Crystals of two elements: band gap, c/a ratio and shortest interatomic distance

Calculations with PBEsol, run in the unnamed code, supplied the band gap, c/a ratio and shortest interatomic distance of the 10 crystals of two elements collected in the table below. The mean atomic mass listed in the table is not a result of the calculations. It follows directly from the chemical formula.

```
crystal	structure	mean atomic mass (u)	band gap (eV)	c/a	shortest distance (Å)
Li2O2	P6_3/mmc	11	2.20	2.422	1.52
SiO2	P4_32_12	20	5.57	1.394	1.62
Ga2O3	corundum	37	2.70	2.690	1.93
GaN	wurtzite	42	1.88	1.629	1.95
BeS	P6_422	21	2.48	2.262	2.14
Ta2C	P-3m1	125	0.00	1.590	2.18
Ta5Si3	I4/mcm	124	0.00	1.816	2.40
WSe2	2H-MoS2 type	114	0.67	3.842	2.51
PtSe2	2H-MoS2 type	118	0.00	3.064	2.54
K3Sb	P6_3/mmc	60	0.43	1.775	3.47
```

There is a general trend linking the two properties. Crystals whose mean atomic mass is higher mostly have a band gap that is smaller. Not every crystal follows suit. Although Ga2O3 exceeds Li2O2 in mean atomic mass, with 37 u against 11 u, its band gap of 2.70 eV is larger than that of Li2O2, which is 2.20 eV. Among the 3 entries that contain oxygen, the mean band gap is 3.49 eV, while for the others it is 0.78 eV.